Mean nearest-neighbour distance and work function of films with (110) faces, a worked exercise

Consider the following 15 films with (110) faces. Their mean nearest-neighbour distance and work function were calculated using VASP at the PBEsol level, and the results are given in the table.

| crystal | crystal structure | film | mean nearest-neighbour distance (Å) | work function (eV) |
|---|---|---|---|---|
| BaLi4N2(110) | I4_1/amd | 5.4 Å | 2.00 | 2.144 |
| HfTiN(110) | Pmn2_1 | 8.0 Å | 2.07 | 3.145 |
| ZrSi2(110) | – | 7 Å, Zr at the surface | 2.51 | 3.151 |
| LiLu2Pt(110) | Heusler | 4.8 Å | 2.78 | 3.397 |
| ScNi2Sb(110) | Heusler | 4.4 Å | 2.53 | 3.695 |
| In(110) | I4/mmm | 13.5 Å | 3.23 | 3.962 |
| TaFeSb(110) | half-Heusler | 10.4 Å | 2.47 | 4.257 |
| PdSn4(110) | Ccce | 8.6 Å | 2.69 | 4.261 |
| WSi2(110) | – | 11 Å, W at the surface | 2.54 | 4.391 |
| TiZnPd2(110) | P4/mmm | 9.1 Å | 2.60 | 4.433 |
| Al5Co2(110) | – | 10 Å, Co at the surface | 2.39 | 4.657 |
| AlNi(110) | – | 12 Å, Al at the surface | 2.45 | 4.849 |
| NiSiGe(110) | half-Heusler | 5.9 Å | 2.36 | 4.877 |
| AlCoNiRu(110) | F-43m | 6.1 Å | 2.42 | 4.899 |
| Fe(110) | bcc | 9.8 Å | 2.41 | 4.970 |

- Looking down the work function column, the values run from 2.144 eV for BaLi4N2(110) up to 4.970 eV for Fe(110).
- The mean nearest-neighbour distance does not follow the work function in any obvious way here.
- Averaged over the 3 crystals that contain aluminium, the work function comes to 4.802 eV, compared with 3.890 eV for the rest.